The table below lists Young's modulus and longitudinal speed of sound for 8 crystals of two elements, all calculated with Tersoff in LAMMPS.

```json
[
  {"crystal": "Si5Ge3", "structure": "Amm2", "Young's modulus (GPa)": 105.87, "longitudinal speed of sound (km/s)": 6.378},
  {"crystal": "Si13Ge", "structure": "R3m", "Young's modulus (GPa)": 132.96, "longitudinal speed of sound (km/s)": 8.036},
  {"crystal": "Si11Ge3", "structure": "R3m", "Young's modulus (GPa)": 133.95, "longitudinal speed of sound (km/s)": 7.335},
  {"crystal": "Si7Ge5", "structure": "Cm", "Young's modulus (GPa)": 137.33, "longitudinal speed of sound (km/s)": 6.635},
  {"crystal": "SiGe", "structure": "Pm", "Young's modulus (GPa)": 138.37, "longitudinal speed of sound (km/s)": 6.402},
  {"crystal": "SiC", "structure": "zinc blende", "Young's modulus (GPa)": 428.58, "longitudinal speed of sound (km/s)": 12.041},
  {"crystal": "SiC", "structure": "R3m", "Young's modulus (GPa)": 429.85, "longitudinal speed of sound (km/s)": 12.053},
  {"crystal": "SiC", "structure": "P3m1", "Young's modulus (GPa)": 429.89, "longitudinal speed of sound (km/s)": 12.053}
]
```

The Young's modulus and the longitudinal speed of sound mostly rise together in this table. SiGe runs against this tendency: its Young's modulus of 138.37 GPa is higher than that of Si13Ge (132.96 GPa), yet its longitudinal speed of sound, 6.402 km/s, is lower than the 8.036 km/s of Si13Ge. Among the 3 crystals that contain carbon, the Young's modulus averages 429.44 GPa. The remaining crystals average 129.70 GPa.